### Table of calculated densities of states near the Fermi level for crystals of three elements

For 6 crystals of three elements, the densities of states near the Fermi level given in the table were obtained from PBE calculations performed with SIESTA. The crystal structures used in these calculations had previously been relaxed at the rVV10 level. The mean atomic mass requires no calculation, as it is fixed by the chemical formula.

```
crystal         mean atomic mass (u)  DOS within 0.2 eV of the Fermi level (states/eV per atom)
IrOsS4 (P2/m)                     85                                                       0.89
SiSI2 (C2/m)                      78                                                       0.45
IrOsSe4 (P2/m)                   116                                                       0.98
AlBAs2 (C2/m)                     47                                                       0.10
AlBSb2 (C2/m)                     70                                                       0.12
IrOsTe4 (P2/m)                   149                                                       0.91
```

- A higher density of states near the Fermi level is mostly found in crystals whose mean atomic mass is also higher.
- This trend does not hold for every pair, however. Of IrOsTe4 and IrOsSe4, IrOsTe4 has the higher mean atomic mass (149 u against 116 u), yet its density of states near the Fermi level (0.91 states/eV per atom) is lower than that of IrOsSe4 (0.98 states/eV per atom).
- Averaged over the 3 crystals that contain iridium, the density of states near the Fermi level is 0.93 states/eV per atom, compared with 0.22 states/eV per atom for the others.
- Replacing one element by its heavier group neighbour does not change the density of states near the Fermi level in a consistent direction along the series IrOsS4 0.89 states/eV per atom, IrOsSe4 0.98 states/eV per atom, IrOsTe4 0.91 states/eV per atom.